# Mean nearest-neighbour distance and effective hole mass for a set of crystals that contain lithium

We calculated the mean nearest-neighbour distance and effective hole mass of 18 crystals that contain lithium. The method was r2SCAN, and the program was VASP 6.6.1. The results fill the table below.

| crystal | structure | mean nearest-neighbour distance (Å) | hole mass (mₑ) |
|---|---|---|---|
| Li3ScCl4F2 | I4/mmm | 2.164 | 2.588 |
| NaLiSO | P3m1 | 2.013 | 1.211 |
| KLiSn4I10 | I422 | 3.084 | 2.333 |
| Li7Mn4RhO12 | C2 | 1.962 | 3.410 |
| Rb2LiInCl6 | R-3m | 2.729 | 1.569 |
| Rb3LiO2 | Pn-3m | 2.813 | 3.245 |
| LiTaO2 | P6_3/mmc | 2.114 | 0.666 |
| Li3LaAsP | P3m1 | 2.668 | 0.400 |
| Li3N | P6/mmm | 2.009 | 1.399 |
| Li12Bi3Sb | Pm-3m | 2.866 | 0.252 |
| NaLiB2C2 | P-6m2 | 1.899 | 0.554 |
| Li3As | P6_3/mmc | 2.535 | 0.549 |
| LiBiO2 | R-3m | 2.364 | 1.204 |
| SrLi2Ta2O7 | I4/mmm | 2.034 | 1.522 |
| Cs2LiSbI6 | Fm-3m | 3.238 | 0.976 |
| LiBiI4 | Imma | 3.045 | 0.779 |
| Li6SbAs | P4/mmm | 2.714 | 0.328 |
| LiAsH6 | R-3 | 1.647 | 1.940 |

Cs2LiSbI6 has the largest mean nearest-neighbour distance in the table, at 3.238 Å. LiAsH6 has the smallest, at 1.647 Å. Knowing the effective hole mass of a crystal in this table tells you little about its mean nearest-neighbour distance. One caution applies. Some of these crystals exist only on paper, and calculations like these do not reveal which ones can be made.